We calculated the change in volume per atom and distance to the site's neighbours of 12 point defects in crystals that contain magnesium with PET-OMat-S+D3(BJ), using UPET, and the results are collected in the following table.

\begin{tabular}{lrrrr}
\hline
crystal & crystal structure & defect & change in volume (\%) & mean distance to neighbours (Å) \\
\hline
KMgAs & P4/nmm & Bi-doped, cell of 24 atoms & 3.92 & 2.9245 \\
MgCd4Te4Se & Cm & 25\% Sb & -0.70 & 2.8206 \\
MgCd2S3 & P3m1 & Cl-doped, cell of 24 atoms & 1.88 & 2.7163 \\
MgCl2 & CdI2 type & Ga-doped, cell of 27 atoms & 0.78 & 2.5875 \\
MgBr2 & CdI2 type & S-doped, −0.5\% biaxial strain in the (0001) plane, cell of 27 atoms & -0.83 & 2.4799 \\
MgZnCl4 & P-4m2 & 6.25\% Se & 0.96 & 2.3939 \\
MgO & rock salt & 6.25\% Bi & 7.78 & 2.3506 \\
Mg2As2O7 & C2/m & 14.3\% P & 19.28 & 2.3168 \\
MgZnSiGeO6 & R3 & Cd-doped, cell of 40 atoms & 2.62 & 2.2499 \\
Mg2ZnCdO4 & P4mm & Sb-doped, cell of 32 atoms & 5.30 & 2.2338 \\
MgZn5O6 & P3m1 & 6.67\% Ga & 0.70 & 1.9032 \\
MgGeO3 & Cm & Si-doped, cell of 30 atoms & -2.17 & 1.8610 \\
\hline
\end{tabular}

In the present data, the change in volume per atom gives no reliable indication of the distance to the site's neighbours. The change in volume per atom is largest for Mg2As2O7 with 14.3% P (19.28 %) and smallest for Si-doped MgGeO3 (-2.17 %).